## Band gap on the k-point mesh and maximum atomic spin moment across crystals of space group Pna2_1

Here we have 6 crystals of space group Pna2_1, and the table gives their band gap on the k-point mesh and maximum atomic spin moment as we calculate them with r2SCAN in VASP 6.6.1. We take the crystal structures as relaxed beforehand with PBE+U, and compute everything here on top of them. A gap below 0.1 eV counts as zero. The formula alone fixes the mean atomic mass, so that column needs no calculation.

| crystal | gap on the k-point mesh (eV) | max. spin moment of an atom (μB) | mean atomic mass (u) |
|---|---|---|---|
| MnCrO3 | 0.00 | 3.9 | 30.99 |
| RbMnAgO3 | 0.29 | 2.9 | 49.38 |
| CsCrGeO4 | 0.96 | 2.8 | 45.93 |
| CsCoNO4 | 1.98 | 2.6 | 38.55 |
| KVGeO4 | 1.52 | 1.8 | 32.38 |
| RbNiPO4 | 2.01 | 1.7 | 34.16 |

When the maximum atomic spin moment goes up, the band gap on the k-point mesh mostly goes down. Compare CsCoNO4 with KVGeO4. With 2.6 μB against 1.8 μB, CsCoNO4 has the larger maximum atomic spin moment, yet its band gap on the k-point mesh of 1.98 eV comes out larger than the 1.52 eV we find for KVGeO4. The band gap on the k-point mesh runs from 0.00 eV for MnCrO3 up to 2.01 eV for RbNiPO4.